The table collects calculated elastic constant C13, elastic constant C33, elastic constant C44 and minimum optical phonon frequency for 13 crystals of space group P3m1 that contain arsenic. The method was PET-OMat-S, and the program UPET.

```
crystal	C13 (GPa)	C33 (GPa)	C44 (GPa)	min. optical phonon at Γ (cm⁻¹)
B3SbAsP	40.5	297.7	95.7	103
Al5GaAs3N3	62.6	224.1	45.0	50
Ga2BSbAs2	30.1	150.7	39.0	53
Al6Sb3As2P	30.5	118.3	29.1	36
Ga4In2As3P3	30.5	133.0	29.1	31
AlIn2AsP2	32.7	121.1	28.4	45
AlIn5As3P3	29.2	109.2	26.4	31
GaInAs2	21.8	111.3	24.6	44
GaTlAsP	27.6	112.7	23.2	39
Al4In4Sb5As3	26.2	91.5	19.9	20
InSbAsN	35.7	104.5	19.4	58
MgCd2AsP	33.7	83.8	17.9	70
CuRhSbAs	76.3	171.7	12.9	85
```

There is a tendency for elastic constant C13 and minimum optical phonon frequency to go together: a higher elastic constant C13 generally comes with a higher minimum optical phonon frequency. Compare Ga4In2As3P3 with GaInAs2. The elastic constant C13 of Ga4In2As3P3 is 30.5 GPa, that of GaInAs2 21.8 GPa, and yet the minimum optical phonon frequency of Ga4In2As3P3 (31 cm⁻¹) is lower than that of GaInAs2 (44 cm⁻¹).

The minimum optical phonon frequency ranges from 20 cm⁻¹ for Al4In4Sb5As3 to 103 cm⁻¹ for B3SbAsP. Among the crystals listed, 6 contain indium. Their minimum optical phonon frequency averages 38 cm⁻¹, compared with 62 cm⁻¹ for the others.